The table below lists the formation energy and volume per atom of 10 crystals of space group P-6m2 that contain boron. All values were calculated with PBEsol in GPAW 26.7.0.

| crystal | formation energy (eV/atom) | volume per atom (Å³) |
|---|---|---|
| CrMoB4 | -0.463 | 8.359 |
| TaMoB4 | -0.588 | 9.327 |
| VReB4 | -0.411 | 8.810 |
| VMoB4 | -0.576 | 8.624 |
| Na2TlBC2 | 1.174 | 15.222 |
| Hg3Ge3B2C2 | 0.994 | 16.135 |
| TaVBe2B2 | -0.587 | 9.168 |
| LiCdB2 | 0.232 | 12.085 |
| WMoB4 | -0.436 | 9.041 |
| Zn3Ge3B2C2 | 0.666 | 12.761 |

In general, the formation energy tends to be higher where the volume per atom is larger. TaMoB4 and CrMoB4 do not follow the tendency. The volume per atom is 9.327 Å³ for TaMoB4 and 8.359 Å³ for CrMoB4, so larger for TaMoB4, while the formation energy of TaMoB4 (-0.588 eV/atom) is lower than that of CrMoB4 (-0.463 eV/atom). The 3 crystals that contain carbon have a mean volume per atom of 14.706 Å³, while the remaining crystals have a mean of 9.345 Å³. The values of the volume per atom span the interval between 8.359 Å³, found for CrMoB4, and 16.135 Å³, found for Hg3Ge3B2C2.